### Formation energy and density of states near the Fermi level of crystals of two elements

For 12 crystals of two elements, the table gives the formation energy and density of states near the Fermi level, as calculated with PBE in ABINIT. The column of mean atomic mass is derived from the formula alone.

| crystal | formation energy (eV/atom) | DOS within 0.2 eV of the Fermi level (states/eV per atom) | mean atomic mass (u) |
|---|---|---|---|
| MgAl4 (R-3m) | 0.02 | 0.426 | 26.45 |
| TiC (rock salt) | -0.91 | 0.149 | 29.94 |
| ScAl3 (Cu3Au type) | -0.46 | 0.340 | 31.48 |
| TiRu (CsCl type) | -0.75 | 0.261 | 74.47 |
| Nb2Ru3 (R-3m) | 0.11 | 1.146 | 97.80 |
| Ru3Mo2 (R-3m) | 0.14 | 1.246 | 99.02 |
| AgMo (CsCl type) | 0.97 | 1.395 | 101.91 |
| AgMo (R-3m) | 0.52 | 0.780 | 101.91 |
| CdAu (NiAs type) | -0.17 | 0.266 | 154.69 |
| Pt5B (I4/mmm) | -0.02 | 0.666 | 164.37 |
| Pt3Sn (Cu3Au type) | -0.38 | 0.300 | 175.99 |
| AuHg (NiAs type) | 0.00 | 0.240 | 198.78 |

Of all entries, AgMo (CsCl type) has the highest formation energy and TiC the lowest: 0.97 eV/atom and -0.91 eV/atom. The density of states near the Fermi level tends to be higher where the formation energy is higher. Counterexample: AuHg and ScAl3. Formation energy: 0.00 eV/atom and -0.46 eV/atom. Density of states near the Fermi level: 0.240 states/eV per atom and 0.340 states/eV per atom. So AuHg has the higher formation energy and yet the lower density of states near the Fermi level. Average formation energy of the 3 crystals that contain molybdenum: 0.54 eV/atom. Of the others: -0.28 eV/atom.